Table of longitudinal speed of sound, Young's modulus and phonon-limited resistivity at 300 K for crystals that contain vanadium

The values in this table are calculated longitudinal speed of sound, Young's modulus and phonon-limited resistivity at 300 K for 7 crystals that contain vanadium, obtained with PBEsol as implemented in the unnamed code.

| crystal | longitudinal speed of sound (km/s) | Young's modulus (GPa) | resistivity from phonons at 300 K (μΩ cm) |
|---|---|---|---|
| V2W3C5 (P-6m2) | 7.363 | 549 | 42 |
| ZrVC (R3m) | 6.259 | 162 | 30 |
| Ta2VN3 (P-62m) | 6.986 | 471 | 21 |
| V7Rh (Im-3m) | 6.152 | 131 | 25 |
| TaV2Ge6 (C222) | 5.837 | 272 | 66 |
| Zr2VC3 (P-3m1) | 8.687 | 436 | 63 |
| VW2Si6 (Fmmm) | 7.361 | 411 | 18 |

Zr2VC3 has the highest longitudinal speed of sound, 8.687 km/s, while TaV2Ge6 has the lowest, 5.837 km/s. Crystals with a higher longitudinal speed of sound mostly have a higher Young's modulus as well.

Compare ZrVC and TaV2Ge6: the longitudinal speed of sound is 6.259 km/s for ZrVC and 5.837 km/s for TaV2Ge6, while the Young's modulus is 162 GPa and 272 GPa. So the crystal with the higher longitudinal speed of sound here has the lower Young's modulus. The mean longitudinal speed of sound is 7.436 km/s for the 3 crystals that contain carbon and 6.584 km/s for the others.